**Calculated minimum direct gap, volume per atom and effective hole mass for crystals of space group P6_3mc**

Below are minimum direct gap, volume per atom and effective hole mass of 10 crystals of space group P6_3mc. All values were calculated with LDA using CP2K 2026.2.

| crystal | minimum direct gap (eV) | volume per atom (Å³) | hole mass (mₑ) |
|---|---|---|---|
| Ga2TeSe | 0.3 | 26.6 | 0.2 |
| CaInAsO | 0.8 | 20.4 | 0.2 |
| CdS | 0.9 | 24.4 | 0.2 |
| YInCO | 1.3 | 15.0 | 0.5 |
| MoTeSe | 1.3 | 22.0 | 1.0 |
| MoSeS | 1.7 | 18.2 | 0.8 |
| CaGaAsO | 1.7 | 18.1 | 0.2 |
| CdI2 | 2.2 | 34.2 | 0.9 |
| CaAlAsO | 2.5 | 17.8 | 0.3 |
| MgS | 3.1 | 22.4 | 0.7 |

Minimum direct gap and volume per atom look unrelated across these entries.